Using PBEsol in FLEUR, we computed the minimum direct gaps of 9 crystals of space group P2/m. The table summarizes these results. The calculations do not produce the mean atomic mass. We obtain it from the formula of each crystal.

| crystal | mean atomic mass (u) | minimum direct gap (eV) |
|---|---|---|
| LuScF6 | 41.7 | 5.09 |
| La4S3O3 | 70.0 | 1.22 |
| SiGeSn2O8 | 38.8 | 1.43 |
| Si3GeO8 | 23.7 | 3.84 |
| Al2GaInN4 | 36.8 | 1.57 |
| HfGe3O8 | 43.7 | 1.53 |
| LaLuF6 | 53.5 | 6.55 |
| YGa2InN4 | 49.9 | 0.29 |
| Sc5GaN6 | 31.5 | 0.21 |

The minimum direct gap reaches its maximum of 6.55 eV for LaLuF6. Its minimum, 0.21 eV, belongs to Sc5GaN6. We find no clear trend between the minimum direct gap and the mean atomic mass.